## Table of band gap and formation energy for crystals of 5 elements

This table gives calculated values of the band gap and formation energy for 11 crystals of 5 elements. The calculations were carried out with PBE in ABINIT 10.8.3. The mean atomic mass needs no calculation, since it is determined by the formula of each crystal.

```
crystal        structure  mean atomic mass (u)  band gap (eV)  formation energy (eV/atom)
BaSrHfTiO6          Amm2                    55           2.86                       -3.21
BaScAlB2O7            R3                    29           4.56                       -2.89
RbKAl2Ge2O8           P3                    32           3.80                       -2.24
ZrAlIn2BO6           R3m                    41           2.48                       -2.13
Y4Sc2AlInN8           Pm                    44           0.63                       -1.35
Mg2ZnCd3Se5S        P3m1                    73           0.90                       -0.83
MgSnPb4Se5S           Pm                   117           0.19                       -0.64
ZnCd3Sn2Se5S        P3m1                    89           0.47                       -0.49
Zr2HfTi4NbSi8       Pmm2                    54           0.00                       -0.48
TiTaVMoSi8          Pmm2                    50           0.00                       -0.30
Al4B2Sb4AsP         P3m1                    60           0.00                        0.02
```

In general, the formation energy is lower where the band gap is larger, with some exceptions. A case that does not fit is that of BaScAlB2O7 and BaSrHfTiO6. The band gap is 4.56 eV for BaScAlB2O7 and 2.86 eV for BaSrHfTiO6, and the formation energy is -2.89 eV/atom and -3.21 eV/atom, so the crystal with the larger band gap here has the higher formation energy. Grouping the table shows a difference in band gap: a mean of 3.42 eV for the 4 crystals that contain oxygen, and 0.31 eV for the rest.

Calculations of this kind do not show whether all of these crystals can be made, and some of them exist only on paper.